# Table of density of states near the Fermi level and defect formation energy for point defects in crystals that contain niobium

The following table covers 11 point defects in crystals that contain niobium and gives their density of states near the Fermi level and defect formation energy as calculated with PBEsol in GPAW.

| crystal | crystal structure | defect | DOS within 0.4 eV of the Fermi level (states/eV per atom) | defect formation energy (eV) |
|---|---|---|---|---|
| ZrNb2 | cubic Laves | Nb vacancy, cell of 23 atoms | 1.282 | 1.53 |
| Nb6AlIn | Pm-3 | Nb-on-In antisite, cell of 32 atoms | 1.176 | −0.20 |
| Ti2TaNbRu4 | R-3m | Ti-on-Nb antisite, cell of 32 atoms | 1.016 | −1.26 |
| Nb2SnC | P6_3/mmc | C vacancy, cell of 31 atoms | 0.514 | 2.20 |
| Nb2N | P-31m | N vacancy (site 2 of 2), cell of 26 atoms | 0.503 | 1.01 |
| NbMoB4 | P6/mmm | Mo-on-Nb antisite, cell of 24 atoms | 0.414 | 1.34 |
| Ta2Nb3CN4 | Cm | Nb vacancy (next to 2 C and 4 N), cell of 29 atoms | 0.301 | 4.14 |
| TiTaNbC3 | P3m1 | Ta vacancy, cell of 23 atoms | 0.286 | 6.03 |
| TaNbAl6 | Cmmm | Nb vacancy, −0.75% biaxial strain in the (010) plane, cell of 31 atoms | 0.250 | 2.49 |
| TaNb3N4 | Cm | Nb vacancy (site 2 of 3), cell of 23 atoms | 0.231 | 3.65 |
| Ta2NbN3 | P-6 | Nb vacancy, cell of 35 atoms | 0.199 | 4.45 |

A higher density of states near the Fermi level usually goes with a lower defect formation energy in this set. One exception is the Nb vacancy in ZrNb2 compared with the Ti-on-Nb antisite in Ti2TaNbRu4. Its density of states near the Fermi level is higher (1.282 states/eV per atom against 1.016 states/eV per atom), while its defect formation energy is higher (1.53 eV against −1.26 eV). The density of states near the Fermi level ranges from 0.199 states/eV per atom for the Nb vacancy in Ta2NbN3 up to 1.282 states/eV per atom for the Nb vacancy in ZrNb2. Defect energies refer to neutral defects, with atoms exchanged with the pure elements.